Below are calculated values of the mean nearest-neighbour distance and density for 6 crystals of space group P4/mmm, obtained with PET-OMat-S in UPET. The mean atomic mass is not a result of the calculations but follows directly from the formula.

\begin{tabular}{lrrr}
\hline
crystal & mean nearest-neighbour distance (Å) & mean atomic mass (u) & density (g/cm³) \\
\hline
GaFeNi2N & 2.05 & 51.4 & 7.87 \\
Al3Ni9C & 2.24 & 47.8 & 7.19 \\
Fe5Co4Pd & 2.48 & 62.1 & 8.62 \\
NbAl2Ni4Mo & 2.56 & 59.7 & 7.54 \\
Al5CoRu4 & 2.57 & 59.8 & 7.51 \\
Mg2CdPI3 & 2.90 & 81.8 & 4.69 \\
\hline
\end{tabular}

The mean nearest-neighbour distance is largest for Mg2CdPI3 (2.90 Å) and smallest for GaFeNi2N (2.05 Å). There is a general tendency for the mean nearest-neighbour distance to be larger where the mean atomic mass is higher. A counterexample is GaFeNi2N, whose mean atomic mass (51.4 u) is higher than that of Al3Ni9C (47.8 u) but whose mean nearest-neighbour distance (2.05 Å) is smaller than the value for Al3Ni9C (2.24 Å).